# Band gap, electron affinity and ionisation energy of films that contain germanium

The table lists the band gap, electron affinity and ionisation energy of 8 films that contain germanium, all calculated with PBE0@PBE in GPAW. The structures we use had previously been relaxed with a different method, PBEsol.

```
crystal         crystal structure                     film  band gap (eV)  electron affinity (eV)  ionisation energy (eV)
GeO2(0001)                 P3_121                    9.5 Å           6.21                   3.800                    10.0
Al2Ge2O7(001)                C2/c                   13.7 Å           6.08                   3.579                     9.7
SiGeO4(100)                Pmn2_1                    8.3 Å           3.74                   4.941                     8.7
Ge2TeS(010)                    Cm                    4.0 Å           2.12                   3.368                     5.5
Mg4Be2Ge3(111)                  –  11 Å, Be at the surface           1.40                   4.045                     5.4
Si3Ge(11-20)                  R3m          7.8 Å, H-capped           2.47                   2.900                     5.4
Si2Ge3Sn(100)               I-4m2          6.1 Å, H-capped           2.38                   2.785                     5.2
Ca4SiGe(101)               P4/mmm                   16.4 Å           1.74                   1.675                     3.4
```

As a rule, the crystals with the larger band gap also show the higher ionisation energy. Si3Ge(11-20) and Ge2TeS(010) run against this trend: Si3Ge(11-20) has the larger band gap (2.47 eV against 2.12 eV), yet its ionisation energy is lower, 5.4 eV against 5.5 eV. The 3 crystals that contain oxygen have a mean band gap of 5.34 eV, the others one of 2.02 eV. Mg4Be2Ge3(111) has the smallest band gap of the set and GeO2(0001) the largest, with 1.40 eV and 6.21 eV.